# Screening results: band gap and effective electron mass for crystals that contain zinc

For this screening we calculated the band gap and effective electron mass of 10 crystals that contain zinc using r2SCAN as implemented in VASP, and the results are collected in the table. The geometries used here come from an earlier relaxation with PBEsol. The mean atomic mass listed for each crystal is fixed by its formula and is not an outcome of the calculations.

| crystal | structure | band gap (eV) | mean atomic mass (u) | electron mass (mₑ) |
|---|---|---|---|---|
| CaZn2As2 | P-3m1 | 0.9 | 64.1 | 0.204 |
| Zn3CdSeS3 | R3m | 2.1 | 60.5 | 0.174 |
| ZnSiO3 | R32 | 4.0 | 28.3 | 0.333 |
| Zn2CdHgP2BrCl | Cm | 1.7 | 77.6 | 0.211 |
| MgTi2ZnO6 | Cm | 3.5 | 28.1 | 1.481 |
| ScZnGaO4 | R3m | 2.9 | 34.9 | 0.359 |
| Zn4TeSe3 | P3m1 | 1.1 | 78.3 | 0.131 |
| Zn5Se4S | R3m | 2.0 | 67.5 | 0.146 |
| ZnSe | R3m | 2.0 | 72.2 | 0.128 |
| TiZnBi2O6 | R3 | 3.0 | 62.7 | 1.357 |

There is a general tendency for a higher mean atomic mass to come with a smaller effective electron mass, with some exceptions. Not every crystal fits, though. Zn2CdHgP2BrCl has a mean atomic mass of 77.6 u against 60.5 u for Zn3CdSeS3, but its effective electron mass, at 0.211 mₑ, is larger than the 0.174 mₑ of Zn3CdSeS3. The mean effective electron mass is 0.883 mₑ among the 4 crystals that contain oxygen and 0.166 mₑ among the rest.